None of the values below were measured. The Poisson's ratio, longitudinal speed of sound, transverse speed of sound and shear modulus of these 17 crystals that contain sulfur were calculated with PET-MAD-S 1.6 in UPET.

| crystal | Poisson's ratio | longitudinal speed of sound (km/s) | transverse speed of sound (km/s) | shear modulus (GPa) |
|---|---|---|---|---|
| Cs2CdAu4S4 (Ibam) | 0.3597 | 2.43 | 1.14 | 9.0 |
| Cs2Pd3S4 (Fmmm) | 0.3090 | 2.88 | 1.51 | 11.2 |
| Sb4Te4SeS (Pm) | 0.2472 | 2.49 | 1.44 | 11.9 |
| Cd7Te5SeS (Cm) | 0.3570 | 3.22 | 1.52 | 12.9 |
| Ta2S5 (Pbam) | 0.2215 | 2.82 | 1.68 | 13.2 |
| NaLi3Ga4S8 (P-4) | 0.3129 | 4.95 | 2.58 | 19.1 |
| Mg3Zn6Cd3Se11S (P31m) | 0.3268 | 4.14 | 2.10 | 20.9 |
| Ga2In2SeS3 (Pm) | 0.1979 | 3.44 | 2.11 | 21.1 |
| Pb5Se4S (Immm) | 0.2976 | 3.17 | 1.70 | 22.9 |
| Cd3Sn2PbS6 (Pm) | 0.2891 | 3.70 | 2.01 | 23.9 |
| Cd6Te2Se3S (C2/m) | 0.2912 | 3.62 | 1.96 | 26.2 |
| Li2MoGeS6 (R-3) | 0.2784 | 5.25 | 2.91 | 29.9 |
| Cd8Se5S3 (C2/m) | 0.3011 | 4.14 | 2.21 | 32.2 |
| Zn5SeS4 (Imm2) | 0.2993 | 5.15 | 2.76 | 33.4 |
| AlInS3 (R32) | 0.3087 | 6.01 | 3.16 | 40.2 |
| InSbS2O2 (Cmmm) | 0.3015 | 5.19 | 2.77 | 40.5 |
| NbS (I4_1md) | 0.3313 | 6.30 | 3.16 | 66.0 |

NbS tops the list for longitudinal speed of sound with 6.30 km/s, while Cs2CdAu4S4 comes last with 2.43 km/s. Where the longitudinal speed of sound is higher, the transverse speed of sound is mostly higher too.

Cd3Sn2PbS6 and Ga2In2SeS3 go against this tendency. Cd3Sn2PbS6 has the higher longitudinal speed of sound (3.70 km/s against 3.44 km/s), yet its transverse speed of sound is lower than that of Ga2In2SeS3: 2.01 km/s compared with 2.11 km/s. On average, the longitudinal speed of sound comes to 3.11 km/s for the 3 crystals that contain tellurium, and to 4.25 km/s for the rest.